For 6 crystals of space group P3m1, we calculated band gaps with PW91 in GPAW. The results are in the table. The relaxed structures come from PBEsol. The column with mean atomic mass needs no calculation. The formula fixes it.

| crystal | mean atomic mass (u) | band gap (eV) |
|---|---|---|
| Si3Ge2Sn | 58.04 | 0.0 |
| InCuPd2 | 97.80 | 0.0 |
| Si7GeC8 | 22.83 | 2.0 |
| Si7SnC8 | 25.71 | 0.8 |
| Si7PbC8 | 31.24 | 0.2 |
| Ga2InSb3 | 103.26 | 0.0 |

The band gap and the mean atomic mass mostly run against each other: a larger band gap usually means a lower mean atomic mass. For the 3 crystals that contain carbon, the band gap averages 1.0 eV. The remaining crystals average 0.0 eV. Going down the group gives a steady fall in band gap: Si7GeC8 2.0 eV, Si7SnC8 0.8 eV, Si7PbC8 0.2 eV.